# Computed transverse speed of sound and band gap for crystals that contain selenium

We calculated the transverse speed of sound and band gap of 6 crystals that contain selenium with PBEsol, using VASP, and collected the results in the table.

| crystal | structure | transverse speed of sound (km/s) | band gap (eV) |
|---|---|---|---|
| Na4SeSO8 | F222 | 2.682 | 3.65 |
| ScPb3Se4 | Pm-3m | 1.772 | 0.00 |
| Zn3CdTe3Se | Pmm2 | 1.947 | 0.91 |
| AlGaAg2Se4 | I-4 | 1.844 | 0.65 |
| MgSnSeC | R3m | 1.874 | 0.00 |
| In4SeS3 | Pm | 1.914 | 0.67 |

There is a clear tendency in the table. Crystals whose band gap is larger usually have a transverse speed of sound that is higher. One pair that goes against it is AlGaAg2Se4 (band gap 0.65 eV, transverse speed of sound 1.844 km/s) and MgSnSeC (band gap 0.00 eV, transverse speed of sound 1.874 km/s). AlGaAg2Se4 has the larger band gap, yet its transverse speed of sound is lower.